The table lists the band gap, density and volume per atom of 8 crystals that contain aluminium, calculated with PBE in the unnamed code.

```
crystal               band gap (eV)  density (g/cm³)  volume per atom (Å³)
Al2GaIn3As3P3 (P31m)           0.36              4.4                  24.9
Al3Ir (P6_3/mmc)               0.00              7.8                  14.6
Al2Cu2Pt (C2/m)                0.00              9.1                  13.7
Y2AlN3 (C2/m)                  0.68              5.2                  13.2
Al8Fe4CoNi3 (Pm-3m)            0.00              5.9                  11.8
Sc3AlN4 (C2/m)                 0.35              4.2                  10.8
Al3GaO6 (Cm)                   3.68              4.1                  10.0
AlW3Mo2N6 (Cm)                 0.00             11.8                  10.0
```

In general, the density falls as the band gap rises, although not in every case. Counter to this tendency, the density of Y2AlN3 (5.2 g/cm³) is higher than that of Sc3AlN4 (4.2 g/cm³), even though the band gap of Y2AlN3 is larger (0.68 eV vs 0.35 eV). Whether each of these crystals can actually be made lies outside what such calculations show, and some exist only on paper.